# Calculated maximum shift of a host atom, defect formation energy and outward shift of the neighbours of point defects in crystals that contain tungsten

For 14 point defects in crystals that contain tungsten, the table gives maximum shift of a host atom, defect formation energy and outward shift of the neighbours as calculated with PET-OMat-S in UPET.

```
crystal   crystal structure                                            defect  max. shift of a host atom (Å)  defect formation energy (eV)  mean outward shift of neighbours (Å)
Ru6WMo                P-6m2  W-on-Ru antisite (site 2 of 2), cell of 24 atoms                           0.08                         0.524                                  0.02
W3TeS5                    –  W vacancy (next to 6 S), sheet, cell of 26 atoms                           0.09                         5.529                                  0.02
TaWMo2N4              P-6m2                W-on-Mo antisite, cell of 32 atoms                           0.01                         0.524                                 −0.01
CrW2MoN4               P3m1                      Mo vacancy, cell of 31 atoms                           0.18                         0.498                                  0.00
W3Mo5                  Pmmm        Mo vacancy (site 2 of 4), cell of 31 atoms                           0.03                         3.125                                 −0.03
WMoAsP3                  Cm                       W vacancy, cell of 35 atoms                           0.26                         1.894                                 −0.03
W3MoSi8                P2/m        Si vacancy (site 3 of 4), cell of 23 atoms                           0.11                         2.309                                  0.00
WSiC2                  P3m1  C-on-Si antisite (site 1 of 2), cell of 32 atoms                           0.34                         3.287                                 −0.22
WPCl                      –         P-on-Cl antisite, sheet, cell of 36 atoms                           0.04                         0.844                                 −0.04
Co3W               P6_3/mmc                Co-on-W antisite, cell of 24 atoms                           0.04                         0.760                                 −0.03
HfWN2                 P-6m2                Hf-on-W antisite, cell of 36 atoms                           0.05                        −2.913                                  0.05
Cr2WP3                P-6m2                P-on-Cr antisite, cell of 24 atoms                           0.12                         3.368                                  0.05
Al6Pt6W                  Cm        Al vacancy (site 1 of 4), cell of 25 atoms                           0.14                         1.837                                 −0.07
Al10WMo                P312  W-on-Al antisite (site 5 of 5), cell of 36 atoms                           0.04                         1.332                                 −0.02
```

No clear link between the outward shift of the neighbours and the defect formation energy can be seen here.